Overview of formation energy and band gap for crystals of space group P2_1/m

This page gives calculated formation energy and band gap for 15 crystals of space group P2_1/m. The calculations were done in VASP at the PBE+D3(BJ) level.

```
crystal,formation energy (eV/atom),band gap (eV)
WSnS4,-0.5449,0.00
BiP2,0.1436,0.00
MoSnSe4,-0.3479,0.00
ZrTiTeSe3,-1.1129,0.00
BaSb2,-0.7290,0.00
ZrWTe4,-0.4259,0.00
TiReSe4,-0.6825,0.00
Al4O3,-1.8774,0.00
Ga4O3,-1.1025,0.00
In4O3,-1.0193,0.00
Tl4O3,-0.6750,0.68
ZrHfS4,-1.6788,0.72
Sn2SeS3,-0.4843,0.80
NaGeI3,-0.9153,1.77
SbAsO4,-1.2951,3.07
```

We see no clear connection between the formation energy and the band gap here. Crystals that contain oxygen (5 of them) have a mean formation energy of −1.1939 eV/atom, compared with −0.6778 eV/atom for the others.